The table lists the calculated density of states near the Fermi level and Fermi velocity of 15 crystals with the Heusler structure, obtained with PBE+SOC in Elk. Before the calculations, each structure was relaxed with PBEsol. The mean atomic mass is not computed but derived from the chemical formula.

| crystal | DOS within 0.2 eV of the Fermi level (states/eV per atom) | mean Fermi velocity (×10⁵ m/s) | mean atomic mass (u) |
|---|---|---|---|
| AlRu2W | 1.0 | 2.33 | 103.24 |
| AlRu2Mo | 0.9 | 2.51 | 81.27 |
| TiAlRu2 | 0.9 | 3.31 | 69.25 |
| MnAlCd2 | 0.6 | 3.90 | 76.69 |
| LiY2Ru | 0.6 | 4.48 | 71.46 |
| LiRuPb2 | 0.5 | 4.62 | 130.60 |
| ScZn2Au | 0.3 | 6.25 | 93.17 |
| LiIn2Ru | 0.5 | 6.41 | 84.41 |
| LiGa2Ru | 0.4 | 7.06 | 61.86 |
| LuInCu2 | 0.3 | 7.10 | 104.22 |
| MnAlAu2 | 0.4 | 7.21 | 118.97 |
| LuInAg2 | 0.3 | 7.65 | 126.38 |
| LuInAu2 | 0.4 | 8.78 | 170.93 |
| Zn2CuAu | 0.2 | 13.45 | 97.82 |
| Zn2AgAu | 0.2 | 14.00 | 108.90 |

As a tendency, a lower density of states near the Fermi level is found together with a higher Fermi velocity. MnAlAu2 runs against this tendency: its Fermi velocity is higher than that of ScZn2Au (7.21 ×10⁵ m/s vs. 6.25 ×10⁵ m/s), but its density of states near the Fermi level is higher (0.4 states/eV per atom vs. 0.3 states/eV per atom). Averaged over the 3 crystals that contain zinc, the Fermi velocity is 11.23 ×10⁵ m/s. The remaining crystals average 5.45 ×10⁵ m/s.